Calculated substitution energy and distance to the site's neighbours of antimony-doped crystals

We calculate the substitution energy and distance to the site's neighbours of 8 antimony-doped crystals with PBEsol, using VASP 6.6.1, and collect the results in the table below.

| crystal | crystal structure | defect | substitution energy (eV) | mean distance to neighbours (Å) |
|---|---|---|---|---|
| La3AlC | Pm-3m | Sb-doped, cell of 40 atoms | −2.27 | 3.656 |
| SiSn | R-3m | Sb-doped, cell of 28 atoms | 0.06 | 2.806 |
| Si7Sn | I-42m | Sb-doped, cell of 32 atoms | 0.44 | 2.600 |
| CdSnS3 | R32 | Sb-doped, cell of 40 atoms | 0.96 | 2.716 |
| CdCu2SnSe4 | I-42m | Sb-doped, cell of 32 atoms | 1.08 | 2.675 |
| SnPbSeS | R3m | Sb-doped, cell of 28 atoms | 1.13 | 2.858 |
| Na2Mn2AsP | P4mm | Sb-doped, cell of 24 atoms | 1.35 | 2.569 |
| Si5GeSnC5 | P3m1 | Sb-doped, cell of 36 atoms | 3.32 | 2.178 |

For distance to the site's neighbours, the values run between 2.178 Å for Sb-doped Si5GeSnC5 and 3.656 Å for Sb-doped La3AlC. Crystals with a higher substitution energy mostly have a smaller distance to the site's neighbours. The tendency does not hold for Sb-doped SnPbSeS and Sb-doped Si7Sn. With 1.13 eV against 0.44 eV, Sb-doped SnPbSeS has the higher substitution energy, yet its distance to the site's neighbours (2.858 Å) is larger than that of Sb-doped Si7Sn (2.600 Å). For the 3 crystals that contain silicon, the mean distance to the site's neighbours is 2.528 Å. For all others it is 2.895 Å.